None of the values below were measured. The distance to the site's neighbours and substitution energy of these 8 bismuth-doped crystals were calculated with r2SCAN in VASP 6.6.1.

| crystal | crystal structure | defect | mean distance to neighbours (Å) | substitution energy (eV) |
|---|---|---|---|---|
| InSb | zinc blende | Bi-doped, cell of 32 atoms | 2.9024 | 0.3 |
| Si3Ge4Sn | Cm | Bi-doped, cell of 32 atoms | 2.7128 | 1.5 |
| Si7Ge | Pm | Bi-doped, cell of 32 atoms | 2.6524 | 1.8 |
| Si | diamond | Bi-doped, cell of 54 atoms | 2.6160 | 1.8 |
| ZrN | NiAs type | Bi-doped, cell of 36 atoms | 2.4846 | 7.0 |
| TiSnO3 | P4mm | Bi-doped, cell of 30 atoms | 2.3682 | 1.0 |
| ZrTi2N3 | P-3m1 | Bi-doped, cell of 24 atoms | 2.3681 | 8.2 |
| Pb3O4 | Pbam | Bi-doped, cell of 28 atoms | 2.2679 | 0.3 |

Whatever connection there may be between substitution energy and distance to the site's neighbours, it does not show up in these numbers.

Only neutral defects are considered, and the energies count atoms as exchanged with the pure elements.